## Calculation results for crystals that contain hafnium, minimum direct gaps

Calculations with HSEsol in VASP gave the minimum direct gaps of 8 crystals that contain hafnium. These values are collected in the table. Before these calculations, the structures had been relaxed with r2SCAN+D3(BJ). The mean atomic mass comes from the formula alone. No calculation is needed for it.

```
crystal       structure  mean atomic mass (u)  minimum direct gap (eV)
Hf2TeSeS2            Pm                   105                     0.59
ZrHfTi2S8          P2/m                    52                     1.04
HfSnS4             P2/m                    71                     1.55
ZrHf2TiBr4N4       Fmm2                    73                     2.45
HfPtSe4            P2/m                   115                     1.21
Hf2Sn2Se3S5          Pm                    83                     1.27
HfPtS4             P2/m                    84                     1.81
Hf2TiSe3S3           Cm                    82                     1.01
```

Knowing the minimum direct gap of a crystal in this table says little about its mean atomic mass. The minimum direct gap ranges from 0.59 eV for Hf2TeSeS2 to 2.45 eV for ZrHf2TiBr4N4.